Crystals of four elements compared by elastic constant C13, mean nearest-neighbour distance, elastic constant C44 and shear modulus

Calculations with SevenNet-0, run in SevenNet 0.13.0, provide the elastic constant C13, mean nearest-neighbour distance, elastic constant C44 and shear modulus of the 10 crystals of four elements in the table below.

```
crystal       structure  C13 (GPa)  mean nearest-neighbour distance (Å)  C44 (GPa)  shear modulus (GPa)
ZrSi5Ge3C3         P3m1     108.72                               2.0922       19.1                   26
Sc2Al2SnC2          R3m      42.79                               2.2248       22.6                   22
HfTa2Nb2C5          R3m     229.21                               2.2470      179.0                  134
Co2Ni2RuSi10       I4mm     148.21                               2.3406       25.7                   17
Ti3Co3Si2Ge         P-6     145.33                               2.4254       66.7                   51
TiZnCu2Se4        I-42m      49.32                               2.4436       20.4                   15
Ta3Co3SiGe2         P-6     168.36                               2.4467       60.1                   42
TiAlCoCu           P4mm     129.88                               2.5179       71.0                   38
MgZrNi2Sb2          R3m      82.62                               2.6337       34.4                   32
BaIn2AuGe          I4mm      34.33                               2.9114        8.3                    8
```

In most cases, a crystal with a higher shear modulus also shows a higher elastic constant C44. ZrSi5Ge3C3 runs against this tendency: its shear modulus is higher than that of Co2Ni2RuSi10 (26 GPa against 17 GPa), yet its elastic constant C44 is lower (19.1 GPa against 25.7 GPa).

Crystals that contain carbon, 3 in this table, reach a mean shear modulus of 61 GPa, while the others average 29 GPa. Of all entries, HfTa2Nb2C5 has the highest shear modulus, at 134 GPa, and BaIn2AuGe the lowest shear modulus, at 8 GPa.